# Distance to the site's neighbours, maximum gap near the Fermi level and change in volume per atom of lead-doped crystals

Below are 7 lead-doped crystals. The distance to the site's neighbours, maximum gap near the Fermi level and change in volume per atom in the table come from PBEsol calculations run in Quantum ESPRESSO.

| crystal | crystal structure | defect | mean distance to neighbours (Å) | max. gap near the Fermi level (eV) | change in volume (%) |
|---|---|---|---|---|---|
| Ca4Te3Se | Pm-3m | Pb-doped, cell of 32 atoms | 3.148 | 1.528 | 0.726 |
| AlSb | Cmc2_1 | Pb-doped, +0.5% biaxial strain in the (11-20) plane, cell of 32 atoms | 2.942 | 0.385 | 1.137 |
| K2Sb4S7 | C2/c | Pb-doped, cell of 26 atoms | 2.827 | 0.926 | 0.192 |
| ScAlGa2N4 | P-42m | Pb-doped, cell of 32 atoms | 2.289 | 1.386 | 3.436 |
| ScAl3N4 | P3m1 | Pb-doped, cell of 32 atoms | 2.253 | 1.686 | 4.014 |
| GaAlN2 | Pmn2_1 | Pb-doped, cell of 32 atoms | 2.243 | 1.725 | 3.555 |
| LaAlO3 | I4/mcm | Pb-doped, cell of 40 atoms | 2.182 | 2.454 | 6.035 |

The distance to the site's neighbours and the change in volume per atom tend to move in opposite directions in this table. Pb-doped Ca4Te3Se and Pb-doped K2Sb4S7 go against this: the distance to the site's neighbours of Pb-doped Ca4Te3Se is larger (3.148 Å against 2.827 Å), yet its change in volume per atom is larger (0.726 % against 0.192 %).